**Comparing ionisation energy, band gap and electron affinity among films that contain indium**

Using GPAW with HSE06@PBE, the ionisation energy, band gap and electron affinity were calculated for 13 films that contain indium, and the results are gathered in the table. All calculations start from structures that had already been relaxed with r2SCAN.

| crystal | crystal structure | film | ionisation energy (eV) | band gap (eV) | electron affinity (eV) |
|---|---|---|---|---|---|
| AlIn2Sb3(100) | I-4m2 | 9.2 Å | 4.91 | 1.32 | 3.6 |
| GaIn2P3(010) | Imm2 | 18.2 Å | 5.45 | 1.69 | 3.8 |
| Ga2InAs2P(100) | Imm2 | 8.1 Å | 5.49 | 1.82 | 3.7 |
| Ga3InAs2P2(010) | Cm | 6.0 Å | 5.57 | 1.02 | 4.5 |
| InCl(001) | Cmcm | 9.0 Å | 5.64 | 2.51 | 3.1 |
| InTlTe2(100) | I4/mcm | 12.6 Å | 5.66 | 1.30 | 4.4 |
| GaInP2(11-20) | R3m | 6.0 Å | 5.72 | 1.20 | 4.5 |
| AlInP2(100) | P-4m2 | 18.0 Å | 5.73 | 1.76 | 4.0 |
| Ga4InP5(010) | Cm | 5.8 Å | 5.79 | 1.13 | 4.7 |
| Ga2InP3(110) | Cmc2_1 | 11.6 Å | 5.80 | 2.24 | 3.6 |
| Al2In2BP5(010) | Cm | 7.7 Å | 5.86 | 1.97 | 3.9 |
| GaInAg2Se4(100) | I-4 | 6.0 Å | 6.18 | 1.54 | 4.6 |
| In2O3(0001) | R-3c | 4.9 Å | 6.68 | 2.60 | 4.1 |

At one end of the range sits In2O3(0001), with a band gap of 2.60 eV. At the other end is Ga3InAs2P2(010), with 1.02 eV. The electron affinity and the band gap tend to run counter to each other, with a larger electron affinity generally accompanied by a smaller band gap. In2O3(0001) does not fit this tendency: its electron affinity is larger than that of AlIn2Sb3(100) (4.1 eV against 3.6 eV), yet its band gap is larger (2.60 eV against 1.32 eV).